The table below contains 16 crystals of space group P3m1. For each of them it gives the Debye temperature, estimated Vickers hardness and elastic constant C44, which were calculated with PET-MAD-S 1.6 using UPET.

```
crystal      elastic Debye temperature (K)  estimated Vickers hardness (GPa)  C44 (GPa)
Si4SnC5                             866.39                                22      122.1
GaB2P3                              706.28                                15       90.0
AlB3AsP3                            718.33                                14       74.5
Al6PN5                              788.35                                14       88.8
GaBP2                               608.82                                12       69.6
GaIn2N3                             429.19                                10       54.2
Si11Ge                              556.03                                 8       45.6
Si5Ge6C                             435.04                                 8       46.0
Al2InP3                             410.36                                 6       34.8
Ga3SbAsP                            315.95                                 6       35.2
Al2Ga2SbAs3                         323.62                                 6       31.0
GaInAsP                             299.73                                 5       28.7
Al3Ga3Sb5P                          286.43                                 5       28.7
GaInAs2                             271.71                                 5       26.9
In6SbAs3N2                          233.78                                 4       22.9
Al2InSb3                            235.88                                 4       20.5
```

Of all crystals in the table, Si4SnC5 has the highest elastic constant C44 (122.1 GPa) and Al2InSb3 the lowest (20.5 GPa). As a general tendency, the elastic constant C44 is higher where the estimated Vickers hardness is higher. The 5 crystals that contain antimony have a mean elastic constant C44 of 27.7 GPa, and the others one of 61.9 GPa.